### Crystals that contain nitrogen: minimum direct gap and formation energy

With r2SCAN+D3(BJ) in the unnamed plane-wave code, we calculate the minimum direct gap and formation energy of 10 crystals that contain nitrogen and list them below.

\begin{tabular}{lrr}
\hline
crystal & minimum direct gap (eV) & formation energy (eV/atom) \\
\hline
MgGeN2 (P3m1) & 0.71 & -0.558 \\
B2AsN (Amm2) & 0.89 & 0.074 \\
YSc2InN4 (P2/m) & 1.19 & -1.601 \\
Sc4GaN5 (R-3m) & 1.72 & -1.857 \\
CuSeCN (P6\_3mc) & 2.18 & 0.264 \\
ZnH10C10N2Cl4 (P2\_1/c) & 2.45 & -0.354 \\
HgH4C3I2N (P-1) & 2.58 & -0.234 \\
Ge2N2O (Cmc2\_1) & 3.62 & -0.686 \\
AlN (R3m) & 4.94 & -1.661 \\
Al4GaN5 (R-3m) & 5.01 & -1.268 \\
\hline
\end{tabular}

The formation energy is highest for CuSeCN and lowest for Sc4GaN5: 0.264 eV/atom against -1.857 eV/atom. Knowing the formation energy of a crystal in this table tells us little about its minimum direct gap.